The table below lists the band gaps of 13 crystals that contain aluminium, as calculated with B3PW91 in PySCF. All structures had first been relaxed with PBEsol, and the calculations were then done on them. The mean atomic mass needs no calculation of this kind, since it follows from the formula alone.

| crystal | structure | mean atomic mass (u) | band gap (eV) |
|---|---|---|---|
| AlN | wurtzite | 20.49 | 6.1 |
| Al4AsP3 | P-43m | 34.47 | 2.5 |
| AlGaCu2O4 | P-3m1 | 35.97 | 2.9 |
| InAlN2 | P3m1 | 42.45 | 2.4 |
| Al2InP3 | P3m1 | 43.62 | 2.4 |
| AlAgS2 | I-42d | 49.74 | 3.3 |
| AlCuAs2P2 | C2 | 50.39 | 2.0 |
| AlInP2 | P-4m2 | 50.94 | 2.8 |
| Al4SbAs3 | P-43m | 56.81 | 1.9 |
| Al3SbAs2 | P3m1 | 58.76 | 1.9 |
| Al3GaSbAs3 | Pmm2 | 62.15 | 2.0 |
| AlCuTe2 | P3m1 | 86.43 | 0.0 |
| Al2InSb3 | P3m1 | 89.01 | 1.8 |

On the whole, the band gap is smaller where the mean atomic mass is higher, though the tendency is not without exceptions. Compare AlAgS2 with Al4AsP3. The mean atomic mass of AlAgS2 is 49.74 u, that of Al4AsP3 34.47 u, and yet the band gap of AlAgS2 (3.3 eV) is larger than that of Al4AsP3 (2.5 eV). A similar departure is seen with AlInP2 and InAlN2. The mean atomic mass of AlInP2 is higher than that of InAlN2, 50.94 u against 42.45 u, but its band gap, 2.8 eV, is larger than that of InAlN2, which is 2.4 eV. Looking down the column for band gap, we find the largest value for AlN (6.1 eV) and the smallest for AlCuTe2 (0.0 eV).